Calculations with VASP at the PBE level yielded the density, mean nearest-neighbour distance and band gap reported below for 6 crystals of space group Cmcm that contain antimony.

| crystal | density (g/cm³) | mean nearest-neighbour distance (Å) | band gap (eV) |
|---|---|---|---|
| K2AgSb | 3.618 | 3.1649 | 1.18 |
| K2AuSb | 4.686 | 3.1328 | 0.98 |
| K2CuSb | 3.267 | 3.0614 | 1.12 |
| AlSb | 5.134 | 2.8112 | 0.00 |
| Au2PbSb2 | 8.747 | 2.6618 | 0.00 |
| TaSbS5 | 3.100 | 2.3750 | 0.00 |

Across the table, the mean nearest-neighbour distance generally follows the band gap: where the band gap is larger, the mean nearest-neighbour distance is usually larger too. This trend does not hold for every pair, however. Of K2CuSb and K2AuSb, K2CuSb has the larger band gap (1.12 eV against 0.98 eV), yet its mean nearest-neighbour distance (3.0614 Å) is smaller than that of K2AuSb (3.1328 Å). In the series K2CuSb 1.12 eV, K2AgSb 1.18 eV, K2AuSb 0.98 eV, in which a single element is replaced by the next one down its group, the band gap does not change monotonically.